Computed values of elastic constant C44, longitudinal speed of sound and elastic constant C13 for crystals of three elements

For 12 crystals of three elements, the elastic constant C44, longitudinal speed of sound and elastic constant C13 were calculated with PET-OMat-S, using UPET, and are given below.

| crystal | structure | C44 (GPa) | longitudinal speed of sound (km/s) | C13 (GPa) |
|---|---|---|---|---|
| TaVC2 | I4_1/amd | 155.12 | 7.19 | 139 |
| Zr2PC | P-3m1 | 94.35 | 6.75 | 120 |
| Ti2MnIr | P4/mmm | 80.62 | 5.75 | 126 |
| CoRuSi4 | P4/mmm | 72.79 | 6.35 | 152 |
| LiScC2 | P4/nmm | 66.86 | 8.18 | 25 |
| In2AsP | I-42d | 38.39 | 4.28 | 40 |
| Al3In2P5 | R3m | 34.13 | 6.06 | 38 |
| PdRuSi2 | P4/mmm | 24.80 | 5.42 | 157 |
| LiLaNi | P-62m | 22.22 | 3.53 | 39 |
| AlGaBi2 | P3m1 | 16.72 | 3.14 | 18 |
| Na6SeS2 | I4/mmm | 14.05 | 4.55 | 14 |
| ScAuTe2 | R3m | 1.57 | 1.75 | 4 |

- No crystal in the table had a longitudinal speed of sound above that of LiScC2, which was 8.18 km/s, or below that of ScAuTe2, which was 1.75 km/s.
- In most cases, a higher longitudinal speed of sound went with a higher elastic constant C44.
- LiScC2 and Zr2PC went against this. With a longitudinal speed of sound of 8.18 km/s, LiScC2 exceeded Zr2PC, at 6.75 km/s, yet the elastic constant C44 of LiScC2 was 66.86 GPa and thus lower than the 94.35 GPa of Zr2PC.
- Splitting the table into the 3 crystals that contain carbon and the rest gave mean longitudinal speeds of sound of 7.37 km/s and 4.54 km/s.